Calculated band gaps of crystals that contain tin

Calculated values of the band gaps are reported for 10 crystals that contain tin. GPAW 26.7.0 was used throughout, with LDA as the method. The structures used here were obtained from a preceding relaxation with r2SCAN. No calculation is involved in the mean atomic mass, which is fixed by the formula of each compound.

```
crystal               mean atomic mass (u)  band gap (eV)
SnPb2Se3 (P-3m1)                    128.34          0.000
HfSn3O8 (P-42m)                      55.22          1.803
Al2SnPbO6 (I-42m)                    47.59          0.361
GeSnO4 (P2/c)                        42.56          1.616
CdCu2SnSe4 (I-42m)                   84.26          0.000
TiSn3Te2Se2S4 (C2/m)                 78.78          0.000
ZrTiSn2O6 (Fm-3m)                    47.25          1.734
Sn3Se2S (Immm)                       91.02          0.000
Zn2SiSnO6 (P2_1/c)                   37.35          2.224
CdCu2SnSe4 (I-4)                     84.26          0.000
```

For Al2SnPbO6 and ZrTiSn2O6, the mean atomic mass is practically identical, at 47.59 u and 47.25 u, whereas the band gap differs markedly, at 0.361 eV and 1.734 eV. A higher mean atomic mass is generally accompanied by a smaller band gap, although the trend is not strict.

An exception is found for HfSn3O8 and GeSnO4. The mean atomic mass of HfSn3O8 is higher (55.22 u against 42.56 u), yet its band gap is larger (1.803 eV against 1.616 eV). Averaged over the 5 crystals that contain selenium, the band gap is 0.000 eV. For the rest of the table, the average is 1.548 eV.